## Data set: crystals that contain bismuth and their minimum optical phonon frequency, maximum zone-centre phonon frequency without LO shift and volume per atom

Below are 13 crystals that contain bismuth. Their minimum optical phonon frequency, maximum zone-centre phonon frequency without LO shift and volume per atom were computed at the PBEsol level with VASP 6.6.1.

```json
[
  {"crystal": "KTi2BiO6 (I-42m)", "min. optical phonon at Γ (cm⁻¹)": -144, "max. phonon at Γ, no LO shift (cm⁻¹)": 782.0, "volume per atom (Å³)": 11.67},
  {"crystal": "NaZr2BiO6 (P4/mmm)", "min. optical phonon at Γ (cm⁻¹)": -168, "max. phonon at Γ, no LO shift (cm⁻¹)": 770.8, "volume per atom (Å³)": 13.76},
  {"crystal": "K2NbBiO6 (Pmm2)", "min. optical phonon at Γ (cm⁻¹)": -169, "max. phonon at Γ, no LO shift (cm⁻¹)": 688.0, "volume per atom (Å³)": 13.80},
  {"crystal": "NaTi2BiO6 (C2/m)", "min. optical phonon at Γ (cm⁻¹)": -32, "max. phonon at Γ, no LO shift (cm⁻¹)": 846.1, "volume per atom (Å³)": 15.22},
  {"crystal": "Li2CuBi (Heusler)", "min. optical phonon at Γ (cm⁻¹)": 51, "max. phonon at Γ, no LO shift (cm⁻¹)": 332.7, "volume per atom (Å³)": 16.43},
  {"crystal": "Ni2SnBi (P-6m2)", "min. optical phonon at Γ (cm⁻¹)": 118, "max. phonon at Γ, no LO shift (cm⁻¹)": 248.8, "volume per atom (Å³)": 17.71},
  {"crystal": "GaPt2Bi (Pmmn)", "min. optical phonon at Γ (cm⁻¹)": 25, "max. phonon at Γ, no LO shift (cm⁻¹)": 208.4, "volume per atom (Å³)": 19.46},
  {"crystal": "LaPtBi (half-Heusler)", "min. optical phonon at Γ (cm⁻¹)": 90, "max. phonon at Γ, no LO shift (cm⁻¹)": 134.7, "volume per atom (Å³)": 26.94},
  {"crystal": "AlInBiAs (Pmm2)", "min. optical phonon at Γ (cm⁻¹)": 33, "max. phonon at Γ, no LO shift (cm⁻¹)": 307.5, "volume per atom (Å³)": 29.81},
  {"crystal": "Al2BiSb (R3m)", "min. optical phonon at Γ (cm⁻¹)": 39, "max. phonon at Γ, no LO shift (cm⁻¹)": 313.9, "volume per atom (Å³)": 30.61},
  {"crystal": "Sr4Bi2O (I4/mmm)", "min. optical phonon at Γ (cm⁻¹)": -52, "max. phonon at Γ, no LO shift (cm⁻¹)": 283.0, "volume per atom (Å³)": 30.77},
  {"crystal": "Bi4Te2Se (R-3m)", "min. optical phonon at Γ (cm⁻¹)": 27, "max. phonon at Γ, no LO shift (cm⁻¹)": 138.9, "volume per atom (Å³)": 32.30},
  {"crystal": "Ca3BiAs (Pm-3m)", "min. optical phonon at Γ (cm⁻¹)": -34, "max. phonon at Γ, no LO shift (cm⁻¹)": 308.6, "volume per atom (Å³)": 32.49}
]
```

There is a general trend between the volume per atom and the maximum zone-centre phonon frequency without LO shift. It is not strict, but a larger volume per atom mostly means a lower maximum zone-centre phonon frequency without LO shift. Ca3BiAs and LaPtBi run against this tendency. Although Ca3BiAs has the larger volume per atom (32.49 Å³, compared with 26.94 Å³ for LaPtBi), its maximum zone-centre phonon frequency without LO shift of 308.6 cm⁻¹ is higher than the 134.7 cm⁻¹ of LaPtBi. Split the table into two groups. The 5 crystals that contain oxygen have a mean volume per atom of 17.04 Å³. The others have a mean of 25.72 Å³.

Look at the signs of the phonon frequencies in the table. A negative value marks an imaginary frequency. Such a frequency tells us that this form of the structure is not stable.